The change in volume per atom and density of states near the Fermi level of point defects in crystals that contain nitrogen, as calculated

Here are 10 point defects in crystals that contain nitrogen with their change in volume per atom and density of states near the Fermi level, calculated with PBEsol using VASP 6.6.1.

| crystal | crystal structure | defect | change in volume (%) | DOS within 0.4 eV of the Fermi level (states/eV per atom) |
|---|---|---|---|---|
| CrMo3N4 | P-6m2 | Cu-doped, cell of 32 atoms | 1.143 | 0.481 |
| Hf4CN3 | Cmmm | Ti-doped, cell of 32 atoms | −0.958 | 0.263 |
| TaWMoN3 | R3 | Bi-doped, cell of 24 atoms | 4.854 | 0.411 |
| ZrHf4N5 | I4/mmm | 25% Sn | 12.343 | 0.252 |
| TaN | WC type | 25% O | 0.741 | 0.334 |
| Nb2N | P-31m | 16.7% Ta | −0.069 | 0.406 |
| Ta2Nb3N5 | P-6m2 | 20% C | 1.041 | 0.282 |
| TiN | I4/mmm | 12.5% C, −0.75% biaxial strain in the (001) plane | 0.324 | 0.370 |
| WMo3N4 | P-6m2 | 25% S | 10.016 | 0.550 |
| WMoN2 | P6_3/mmc | 6.25% O | 0.433 | 0.407 |

Of all the crystals here, WMo3N4 with 25% S has the highest density of states near the Fermi level (0.550 states/eV per atom) and ZrHf4N5 with 25% Sn the lowest (0.252 states/eV per atom). No clear link shows up between the density of states near the Fermi level and the change in volume per atom in this set. The 4 crystals that contain molybdenum have a mean density of states near the Fermi level of 0.462 states/eV per atom, and the others one of 0.318 states/eV per atom.